Calculated values of effective hole mass and minimum direct gap for 6 crystals of space group P-4m2 are collected in the table. All calculations used r2SCAN and were run in GPAW. Before these calculations, the geometries were relaxed with PBE.

```
crystal   hole mass (mₑ)  minimum direct gap (eV)
GaAlP2              0.29                     2.04
LuTaO4              1.57                     3.10
AlInP2              0.27                     2.07
YTaO4               1.41                     3.26
LaTaO4              7.55                     3.10
Al4Sb3As            0.20                     1.26
```

Crystals with a larger effective hole mass tend to have a larger minimum direct gap as well. One departure from this trend concerns LaTaO4 and YTaO4. Although the effective hole mass of LaTaO4 is larger (7.55 mₑ versus 1.41 mₑ), its minimum direct gap is smaller (3.10 eV versus 3.26 eV).